## Table of mean nearest-neighbour distance and formation energy for crystals of space group I4/mmm

We calculate the mean nearest-neighbour distance and formation energy of 18 crystals of space group I4/mmm. We use AM05 and run the calculations in VASP. The table below shows the results. The column of mean atomic mass needs no calculation. The formula determines it.

```
crystal     mean atomic mass (u)  mean nearest-neighbour distance (Å)  formation energy (eV/atom)
Sc2BC2                      24.9                                1.776                       −0.57
TiAl3                       32.2                                2.697                       −0.41
Ti3Al4                      35.9                                2.755                       −0.21
YNi2B2C                     40.0                                1.846                       −0.54
Cr2Al                       43.7                                2.432                       −0.12
CaNi2P2                     43.9                                2.396                       −0.93
YPd2B2C                     55.9                                1.915                       −0.53
Ti3Cu4                      56.8                                2.562                       −0.13
Cr2Ga                       57.9                                2.435                       −0.08
TiTaGe                     100.5                                2.616                       −0.51
SnPb4Se2S3                 120.2                                2.935                       −0.47
CoAuSn                     124.9                                2.638                        0.00
CuAuSn                     126.4                                2.665                       −0.13
Ta2CuRu                    131.6                                2.741                       −0.05
InAuSn                     143.5                                2.840                       −0.08
Ta2PtRu                    164.5                                2.783                       −0.47
AgAu2                      167.3                                2.808                       −0.02
Au2Sn                      170.9                                2.808                       −0.13
```

The mean nearest-neighbour distance ranges from 1.776 Å for Sc2BC2 to 2.935 Å for SnPb4Se2S3. The mean atomic mass and the mean nearest-neighbour distance tend to rise together. A higher mean atomic mass usually goes with a larger mean nearest-neighbour distance. Ti3Al4 has a mean atomic mass of 35.9 u and a mean nearest-neighbour distance of 2.755 Å. Cr2Ga has a higher mean atomic mass, 57.9 u. Its mean nearest-neighbour distance, 2.435 Å, is nonetheless smaller. This pair goes against the trend.